**Crystals that contain gallium: Young's modulus, mean nearest-neighbour distance and Debye temperature**

Given: the Young's modulus, mean nearest-neighbour distance and Debye temperature of 10 crystals that contain gallium, as calculated with PBE in VASP.

| crystal | Young's modulus (GPa) | mean nearest-neighbour distance (Å) | elastic Debye temperature (K) |
|---|---|---|---|
| Al2GaB2N5 (R3m) | 267.3 | 1.713 | 812.71 |
| Al3GaO6 (R-3) | 277.9 | 1.882 | 794.91 |
| AlGa2InO6 (Cm) | 117.5 | 1.898 | 418.94 |
| AlGaIn2N4 (Pm) | 185.4 | 1.982 | 488.66 |
| AlGaPN (P222_1) | 162.0 | 2.085 | 546.84 |
| GaBAs2 (P-4m2) | 154.8 | 2.236 | 438.43 |
| Al5GaAs3P3 (Pmm2) | 109.7 | 2.417 | 431.31 |
| Al2Ga2SbAs2P (Amm2) | 94.6 | 2.464 | 342.01 |
| GaAlSb2 (R3m) | 71.9 | 2.694 | 263.51 |
| GaIn3Sb4 (Cm) | 51.9 | 2.785 | 197.68 |

The highest Young's modulus belongs to Al3GaO6, at 277.9 GPa, and the lowest Young's modulus to GaIn3Sb4, at 51.9 GPa. Crystals with a higher Young's modulus mostly have a higher Debye temperature. Al3GaO6 breaks this tendency: its Young's modulus is higher than that of Al2GaB2N5 (277.9 GPa against 267.3 GPa), yet its Debye temperature is lower (794.91 K against 812.71 K). The 3 crystals that contain antimony have a mean Young's modulus of 72.8 GPa, the others one of 182.1 GPa. Calculations of this kind do not establish that all these crystals can be made, and some are known only on paper.